Volume per atom, formation energy and net spin moment per atom for a set of crystals of space group P-6m2 that contain phosphorus

Below are volume per atom, formation energy and net spin moment per atom of 17 crystals of space group P-6m2 that contain phosphorus, calculated with PBE using VASP.

```
crystal,volume per atom (Å³),formation energy (eV/atom),net moment per atom (μB)
Cr2BiP,18.3,0.07,1.48
ScCo6P4,11.5,-0.81,0.00
ScCo3Rh3P4,12.8,-0.79,0.00
Mn2AsP,14.4,-0.35,1.23
HfMn6SiP3,12.4,-0.63,0.71
Fe2GeP,12.8,-0.26,0.62
Co4SnP,12.2,0.06,0.24
LuNi3Rh3P4,13.4,-0.75,0.00
Cr2AsP,14.9,-0.28,1.10
MgV6As3P,14.8,-0.53,0.00
LiNi6AsP3,12.2,-0.47,0.00
Cr6InP4,12.8,-0.31,0.17
MgCo6As3P,12.5,-0.40,0.00
Fe2SbP,14.8,-0.08,0.42
Mn2PI,20.0,-0.05,1.92
Cr2SbP,16.7,-0.07,1.15
Mn2PCl,17.3,-0.37,0.00
```

As a rule, the entries with a larger net spin moment per atom are also those with a higher formation energy. The trend does not hold for Mn2AsP and Co4SnP. Although the net spin moment per atom of Mn2AsP is larger (1.23 μB versus 0.24 μB), its formation energy is lower (-0.35 eV/atom versus 0.06 eV/atom).

Split by whether they contain cobalt, the crystals differ in mean net spin moment per atom: 0.06 μB for those 4, 0.68 μB for the others. In Cr2AsP 1.10 μB, Cr2SbP 1.15 μB, Cr2BiP 1.48 μB, only one element changes, going down a group, and the net spin moment per atom increases every time.